Calculated minimum direct gap, ionisation energy and electron affinity of films that contain cadmium

This table gives the minimum direct gap, ionisation energy and electron affinity of 9 films that contain cadmium. All values were calculated with HSE06 using VASP 6.6.1. Before these calculations, I relaxed all structures with PBE.

| crystal | crystal structure | film | minimum direct gap (eV) | ionisation energy (eV) | electron affinity (eV) |
|---|---|---|---|---|---|
| CdHgTeSe(11-20) | R3m | 6.8 Å | 1.8 | 5.76 | 4.0 |
| MgCd2O3(11-20) | P3m1 | 5.2 Å | 2.6 | 6.37 | 3.9 |
| CdHgSeS(11-20) | R3m | 4.3 Å | 2.4 | 6.25 | 3.8 |
| Cd3SeS2(11-20) | P3m1 | 6.4 Å | 2.6 | 6.42 | 3.8 |
| ZnCdSeS(11-20) | P3m1 | 8.2 Å | 2.8 | 6.49 | 3.7 |
| Zn4CdTe2S3(11-20) | R3m | 8.3 Å | 2.6 | 6.06 | 3.5 |
| ZnCdTe2(11-20) | P3m1 | 9.0 Å | 2.5 | 5.92 | 3.4 |
| KCdCl3(010) | Pnma | 8.1 Å | 5.1 | 8.11 | 3.0 |
| LiCdAs(110) | half-Heusler | 4.5 Å | 1.7 | 4.70 | 3.0 |

In this set, the minimum direct gap is largest for KCdCl3(010) and smallest for LiCdAs(110). Crystals with a higher ionisation energy tend to have a larger minimum direct gap as well, although the trend is not without exceptions. For CdHgSeS(11-20) and Zn4CdTe2S3(11-20), the trend is reversed: CdHgSeS(11-20) has the higher ionisation energy of the two (6.25 eV and 6.06 eV), but the minimum direct gap of CdHgSeS(11-20) (2.4 eV) is smaller than that of Zn4CdTe2S3(11-20) (2.6 eV).